Calculated defect formation energy and outward shift of the neighbours of point defects in crystals that contain hafnium

Each of the 15 point defects in crystals that contain hafnium in the table has its defect formation energy and outward shift of the neighbours from a calculation with MACE-MPA-0, run in MACE.

<table>
<tr><th>crystal</th><th>crystal structure</th><th>defect</th><th>defect formation energy (eV)</th><th>mean outward shift of neighbours (Å)</th></tr>
<tr><td>ZrHf2TiO8</td><td>Cmmm</td><td>Ti-on-Hf antisite, cell of 24 atoms</td><td>1.8</td><td>-0.074</td></tr>
<tr><td>Ba3HfNb2O9</td><td>P4/mmm</td><td>O vacancy (site 4 of 4), cell of 29 atoms</td><td>5.8</td><td>-0.039</td></tr>
<tr><td>HfTa2C3</td><td>P-3m1</td><td>Ta-on-Hf antisite, cell of 24 atoms</td><td>0.9</td><td>-0.029</td></tr>
<tr><td>HfTaNb2N4</td><td>P3m1</td><td>Ta-on-Hf antisite, cell of 32 atoms</td><td>1.5</td><td>-0.022</td></tr>
<tr><td>Li2HfF6</td><td>P-31m</td><td>Hf-on-Li antisite, cell of 27 atoms</td><td>6.0</td><td>-0.021</td></tr>
<tr><td>Hf4Ti2SiGeO16</td><td>P-4m2</td><td>Ti-on-Hf antisite (site 1 of 3), cell of 24 atoms</td><td>3.1</td><td>-0.015</td></tr>
<tr><td>Hf6Ga2Fe</td><td>P-62m</td><td>Ga-on-Hf antisite (13-fold site), cell of 27 atoms</td><td>0.6</td><td>0.004</td></tr>
<tr><td>ZrHfO4</td><td>P-4m2</td><td>O vacancy (next to 2 Zr), −1% biaxial strain in the (001) plane, cell of 23 atoms</td><td>5.5</td><td>0.006</td></tr>
<tr><td>ZrHf3O8</td><td>I-42m</td><td>Zr-on-Hf antisite (8-fold site), cell of 24 atoms</td><td>0.6</td><td>0.017</td></tr>
<tr><td>Hf3W3C5</td><td>Cm</td><td>C vacancy (site 2 of 3), cell of 32 atoms</td><td>1.2</td><td>0.051</td></tr>
<tr><td>Hf4TaC5</td><td>I4/m</td><td>C vacancy (next to 5 Hf and 1 Ta), cell of 29 atoms</td><td>1.4</td><td>0.094</td></tr>
<tr><td>Zr2Hf3N5</td><td>R-3m</td><td>Hf vacancy (site 1 of 2), cell of 39 atoms</td><td>3.0</td><td>0.105</td></tr>
<tr><td>HfTi2MoC4</td><td>P2/m</td><td>C vacancy (next to 1 Hf, 2 Mo and 3 Ti), cell of 31 atoms</td><td>-0.1</td><td>0.127</td></tr>
<tr><td>HfTiC2</td><td>P4/mmm</td><td>Ti vacancy, cell of 31 atoms</td><td>7.1</td><td>0.140</td></tr>
<tr><td>HfC</td><td>zinc blende</td><td>Hf vacancy, cell of 31 atoms</td><td>6.6</td><td>0.469</td></tr>
</table>

- The largest outward shift of the neighbours belongs to the Hf vacancy in HfC (0.469 Å), the smallest outward shift of the neighbours to the Ti-on-Hf antisite in ZrHf2TiO8 (-0.074 Å).
- No clear connection between the outward shift of the neighbours and the defect formation energy appears among these crystals.
- A mean outward shift of the neighbours of 0.142 Å holds for the 6 crystals that contain carbon, against -0.004 Å for the rest.